Computed elastic constant C33 and estimated Vickers hardness for a set of crystals that contain gallium

Calculated values (SevenNet-l3i5, SevenNet 0.13.0) of the elastic constant C33 and estimated Vickers hardness are tabulated for 9 crystals that contain gallium.

| crystal | structure | C33 (GPa) | estimated Vickers hardness (GPa) |
|---|---|---|---|
| GaB3Sb2P2 | R3m | 205 | 8 |
| Ga2InP3 | P6_3mc | 135 | 5 |
| Al2Ga4As3P3 | P3m1 | 134 | 5 |
| Ga5AsP4 | R3m | 132 | 6 |
| GaInP2 | P3m1 | 126 | 5 |
| AlGa3Sb3P | P3m1 | 86 | 3 |
| Al2GaSbAs2 | I-4m2 | 86 | 4 |
| GaInAs2 | P-4m2 | 81 | 4 |
| AlGa4InSb6 | P3m1 | 64 | 2 |

GaB3Sb2P2 has the highest elastic constant C33 (205 GPa) and AlGa4InSb6 the lowest elastic constant C33 (64 GPa). As a rule, the estimated Vickers hardness rises with the elastic constant C33 in this table. Ga2InP3 and Ga5AsP4 run against this. Ga2InP3 has the higher elastic constant C33 (135 GPa against 132 GPa), but its estimated Vickers hardness, 5 GPa, is lower than the 6 GPa of Ga5AsP4. Averaged over the 6 crystals that contain phosphorus, the elastic constant C33 is 136 GPa. Over the remaining crystals it is 77 GPa.

Calculations like these leave open whether all of the crystals can be made, and some of them exist only on paper.